Each row gives one of 11 germanium vacancies. The columns hold the maximum shift of a host atom and outward shift of the neighbours, as calculated with SevenNet-0 in SevenNet 0.13.0.

```
crystal      crystal structure                                                                 defect  max. shift of a host atom (Å)  mean outward shift of neighbours (Å)
SiGeSn2                    R3m                                           Ge vacancy, cell of 27 atoms                            2.3                                 -0.54
Ge4SnC3                   P3m1                             Ge vacancy (site 4 of 4), cell of 31 atoms                            0.7                                  0.23
MnGeO3                     R-3                                           Ge vacancy, cell of 39 atoms                            0.4                                  0.23
TiGeO4                    Cmmm                                           Ge vacancy, cell of 23 atoms                            0.4                                  0.21
Ge                    P6_3/mmc                             Ge vacancy (site 1 of 2), cell of 31 atoms                            0.4                                 -0.30
Si3Ge                      R3m                                           Ge vacancy, cell of 63 atoms                            0.4                                 -0.33
SiGe7                   Pmn2_1                             Ge vacancy (site 2 of 7), cell of 31 atoms                            0.4                                 -0.25
Si13Ge3                     Cm                             Ge vacancy (site 1 of 3), cell of 31 atoms                            0.3                                 -0.24
Si5Ge3                    P3m1                             Ge vacancy (site 1 of 3), cell of 31 atoms                            0.3                                 -0.24
SiGeO4                    Cmmm  Ge vacancy, +1.6% biaxial strain in the (001) plane, cell of 23 atoms                            0.2                                  0.10
Ni7PdSi4Ge4                 Pm                   Ge vacancy (next to 6 Ni and 2 Si), cell of 31 atoms                            0.1                                  0.02
```

No clear link between maximum shift of a host atom and outward shift of the neighbours appears here. Split the table into the 3 crystals that contain oxygen and the rest. The mean outward shift of the neighbours is 0.18 Å for the first group and -0.21 Å for the second.